**A table of Young's modulus, volume per atom and transverse speed of sound for crystals of four elements**

Using MACE with MACE-MPA-0, I calculated the Young's modulus, volume per atom and transverse speed of sound of 9 crystals of four elements, and these are the values.

| crystal | structure | Young's modulus (GPa) | volume per atom (Å³) | transverse speed of sound (km/s) |
|---|---|---|---|---|
| HfMoTe2Se2 | P2/m | 44.1 | 25.9 | 1.56 |
| HfSn3Se4S4 | R3m | 50.1 | 25.9 | 1.97 |
| AlGaBAs3 | C222_1 | 95.2 | 20.1 | 2.84 |
| AlInCO | P6_3mc | 174.6 | 13.0 | 3.50 |
| BaHf2SnO6 | P4/mmm | 201.0 | 14.6 | 3.09 |
| Zr3HfCr2N6 | P-62m | 234.2 | 11.0 | 3.36 |
| Y2FeCo3B4 | C222 | 252.7 | 12.0 | 4.07 |
| Ta4NbW3C4 | Pm | 303.4 | 13.3 | 2.78 |
| ZrHfTiN3 | C2/m | 337.0 | 11.2 | 3.85 |

Crystals with a larger volume per atom mostly have a lower transverse speed of sound. An exception to this tendency: Y2FeCo3B4 has a volume per atom of 12.0 Å³, above the 11.0 Å³ of Zr3HfCr2N6, but its transverse speed of sound (4.07 km/s) is higher than that of Zr3HfCr2N6 (3.36 km/s).